# Crystals of space group P4/mmm, calculated Debye temperature and volume per atom

Calculated values (PBEsol, Quantum ESPRESSO 7.5) of the Debye temperature and volume per atom for 7 crystals of space group P4/mmm follow.

```
crystal  elastic Debye temperature (K)  volume per atom (Å³)
K2IBr                           149.26                38.891
LiScPd2                         330.05                15.105
Al2RuOs                         469.34                13.294
AgRu                            314.71                14.953
Al2NiCu                         486.41                12.277
Sc3InN4                         729.97                11.510
RbKCl2                          198.69                32.726
```

The largest volume per atom in the table belongs to K2IBr (38.891 Å³), the smallest to Sc3InN4 (11.510 Å³). On the whole, as volume per atom rises, Debye temperature falls, with some departures. Compare LiScPd2 with AgRu: volume per atom 15.105 Å³ against 14.953 Å³, Debye temperature 330.05 K against 314.71 K. The volume per atom of LiScPd2 is larger, yet its Debye temperature is higher.